### Minimum optical phonon frequency, mean nearest-neighbour distance and density of crystals that contain antimony

Calculated values of minimum optical phonon frequency, mean nearest-neighbour distance and density are reported here for 11 crystals that contain antimony. They were obtained with the unnamed code at the PBEsol level.

| crystal | structure | min. optical phonon at Γ (cm⁻¹) | mean nearest-neighbour distance (Å) | density (g/cm³) |
|---|---|---|---|---|
| GeSb2S4 | I-4m2 | -146.8 | 2.68 | 4.7 |
| ScSbO4 | P-4m2 | -141.5 | 2.03 | 5.9 |
| Zr2TaSbN4 | P-6m2 | -81.8 | 2.24 | 9.0 |
| InCu4Sn2Sb | I4/mmm | -40.9 | 2.66 | 7.9 |
| InSbS2 | P-6m2 | -40.3 | 2.69 | 4.9 |
| InTlSbN | P3m1 | 27.5 | 2.38 | 8.2 |
| La2SbTe3 | P4/nmm | 30.4 | 3.20 | 7.1 |
| In2SbP | P-4m2 | 47.0 | 2.64 | 5.3 |
| BaPtSb | P-6m2 | 56.7 | 2.93 | 8.7 |
| SrCuSb | P6_3/mmc | 66.1 | 2.85 | 6.0 |
| AlIn2SbN4 | I-4 | 70.6 | 2.02 | 6.1 |

The minimum optical phonon frequency ranges from -146.8 cm⁻¹ for GeSb2S4 to 70.6 cm⁻¹ for AlIn2SbN4. The data do not reveal any clear connection between the minimum optical phonon frequency and the density. With a minimum optical phonon frequency of -40.9 cm⁻¹ for InCu4Sn2Sb and -40.3 cm⁻¹ for InSbS2, the two crystals are almost equal in this respect, but the density is 7.9 g/cm³ for InCu4Sn2Sb and 4.9 g/cm³ for InSbS2. Negative values in this table denote imaginary phonon frequencies, which indicate that the structure is not stable in this form.